This table reports the defect formation energy, maximum shift of a host atom and outward shift of the neighbours of 9 point defects in crystals that contain boron, calculated with PET-OMat-S using UPET 0.3.1.

| crystal | crystal structure | defect | defect formation energy (eV) | max. shift of a host atom (Å) | mean outward shift of neighbours (Å) |
|---|---|---|---|---|---|
| InBSbP | R3m | B vacancy, cell of 27 atoms | 0.665 | 0.5 | -0.53 |
| InBP2 | P3m1 | B-on-P antisite (3-fold site), cell of 36 atoms | 1.834 | 0.4 | -0.23 |
| AlInBN3 | Cm | B-on-Al antisite (site 2 of 2), cell of 36 atoms | 1.249 | 0.3 | -0.09 |
| VMoB4 | Pmmm | V-on-Mo antisite, cell of 24 atoms | -1.321 | 0.0 | -0.03 |
| B2SbAs | R3m | B vacancy (next to 3 As and 1 Sb), cell of 27 atoms | 1.124 | 0.2 | 0.01 |
| ScRuB | P-62m | Ru vacancy, cell of 26 atoms | 2.145 | 0.3 | 0.02 |
| B5P4N | Cm | P vacancy (site 1 of 4), cell of 29 atoms | 4.670 | 0.6 | 0.05 |
| Al3GaB2N6 | Cm | Al vacancy (site 2 of 3), cell of 35 atoms | 7.800 | 0.2 | 0.08 |
| LaCo2B2 | I4/mmm | La-on-Co antisite, cell of 25 atoms | 6.419 | 0.5 | 0.43 |

At the upper end of the range of defect formation energy lies the Al vacancy in Al3GaB2N6 with 7.800 eV, and at the lower end the V-on-Mo antisite in VMoB4 with -1.321 eV. In most cases, a larger outward shift of the neighbours goes together with a higher defect formation energy.

This does not hold for the V-on-Mo antisite in VMoB4 compared with the B-on-P antisite in InBP2. With a larger outward shift of the neighbours, -0.03 Å versus -0.23 Å, the V-on-Mo antisite in VMoB4 nonetheless has a lower defect formation energy, -1.321 eV versus 1.834 eV. A mean defect formation energy of 4.573 eV is found for the 3 entries that contain nitrogen, while the remaining entries give 1.811 eV.

Defect energies are for neutral defects, with atoms exchanged with the pure elements.